The values in the table were not taken from experiment but calculated with revPBE+D3(BJ) in VASP: they gave the lattice parameter a and density of 9 crystals of the CsCl type. The column for mean atomic mass did not come from the calculations. It was worked out from the formula.

```
crystal  mean atomic mass (u)  a (Å)  density (g/cm³)
PbTe                      167   3.91             9.29
HoSe                      122   3.55             9.06
TiAl                       37   3.12             4.11
SiO                        22   2.78             3.42
InPd                      111   3.24            10.79
PbS                       120   3.58             8.64
AlFe                       41   2.83             6.07
SnTe                      123   3.77             7.66
PbSe                      143   3.71             9.34
```

At one end of the range stood PbTe, with a lattice parameter a of 3.91 Å, the largest lattice parameter a in the table. At the other end stood SiO, with 2.78 Å. When the crystals were compared by mean atomic mass and by lattice parameter a, a higher mean atomic mass was mostly matched by a larger lattice parameter a.

This did not hold for HoSe and PbS. Although the mean atomic mass was higher for HoSe (122 u) than for PbS (120 u), the lattice parameter a of HoSe (3.55 Å) was smaller than that of PbS (3.58 Å). The values PbS 3.58 Å, PbSe 3.71 Å, PbTe 3.91 Å showed the lattice parameter a rising at each step as one element was taken further down its group. For the 3 entries that contain lead, the mean lattice parameter a came to 3.73 Å, whereas the other entries gave 3.21 Å.